This entry records band gap, density and volume per atom of 15 crystals that contain oxygen. The values were calculated with WC, using SIESTA. The mean atomic mass needed no calculation beyond the formula.

```
crystal	band gap (eV)	mean atomic mass (u)	density (g/cm³)	volume per atom (Å³)
ZrHfO4 (Pban)	4.125	56	8.387	11.011
ZrO2 (fluorite)	3.255	41	6.242	10.927
BaZr2PbO6 (P4/mmm)	3.240	62	7.158	14.451
Ba2TaBiO6 (C2/m)	2.424	76	8.040	15.709
Si3Se2O4 (C2)	2.369	34	3.207	17.613
HfTiO4 (I-4m2)	2.214	48	6.364	12.626
CaHgO2 (R-3m)	2.095	68	6.713	16.861
BaO (rock salt)	1.904	77	6.085	20.919
AgReO4 (I4_1/a)	1.853	60	7.317	13.544
RbBiO2 (R-3m)	0.765	82	7.342	18.458
Mn3Zn2O8 (C2/m)	0.733	33	5.361	10.093
RbScRu2O6 (I-42m)	0.000	43	6.176	11.523
Hf3VO8 (Cmmm)	0.000	60	8.431	11.725
BaNb2PbO6 (P4/mmm)	0.000	63	7.721	13.470
NbO2 (I4_1/amd)	0.000	42	5.918	11.682
```

Of the crystals listed, 3 contain zirconium. Their mean band gap was 3.540 eV, that of the others 1.196 eV. Sorting by band gap gave no clear order in volume per atom.